This table gives the shear modulus, elastic constant C13 and Poisson's ratio of 19 crystals of four elements. The figures were calculated, using PET-OMat-S within UPET. These results do not tell us which of the crystals can be made. Some of them exist only on paper.

| crystal | structure | shear modulus (GPa) | C13 (GPa) | Poisson's ratio |
|---|---|---|---|---|
| Al2InSbP2 | I-4m2 | 33 | 45.8 | 0.270 |
| NaSmNi4Si2 | P-6m2 | 33 | 29.1 | 0.302 |
| ZrTi2MnO6 | R3 | 59 | 124.8 | 0.346 |
| TiMnAl2O6 | R3 | 88 | 99.7 | 0.294 |
| ScAlGaN3 | I4mm | 142 | 156.9 | 0.223 |
| Na2AlGaS4 | I-4 | 13 | 32.1 | 0.335 |
| TiCoNiSi3 | R3m | 60 | 101.8 | 0.325 |
| Sc3Al3Ga2Ir | P-62m | 67 | 71.0 | 0.222 |
| NiPdTeSe | P3m1 | 16 | 85.8 | 0.423 |
| YFeNiSi2 | I-4m2 | 91 | 99.4 | 0.234 |
| Ti2Ta2Al5Ni | P4mm | 71 | 107.4 | 0.273 |
| MgZnCd2S4 | P3m1 | 20 | 38.7 | 0.341 |
| Ba2Cu3As2O2 | I4/mmm | 38 | 45.6 | 0.251 |
| Nb3V2CN4 | R-3m | 95 | 235.6 | 0.345 |
| NbSi3Ge3C | R3m | 18 | 67.2 | 0.393 |
| NiIrRuGe | P4mm | 63 | 197.1 | 0.373 |
| GaIn6As6P | R3m | 27 | 27.3 | 0.273 |
| Sc2AlBiO6 | R3 | 66 | 105.7 | 0.318 |
| Fe5Co2PdPt2 | P4/mmm | 78 | 152.6 | 0.310 |

The highest shear modulus in the table belongs to ScAlGaN3, at 142 GPa, and the lowest to Na2AlGaS4, at 13 GPa. There is a tendency, rather than a strict rule, for a higher shear modulus to accompany a higher elastic constant C13. One case running against this is YFeNiSi2, whose shear modulus (91 GPa) exceeds that of NiIrRuGe (63 GPa) while its elastic constant C13 (99.4 GPa) is lower than that of NiIrRuGe (197.1 GPa).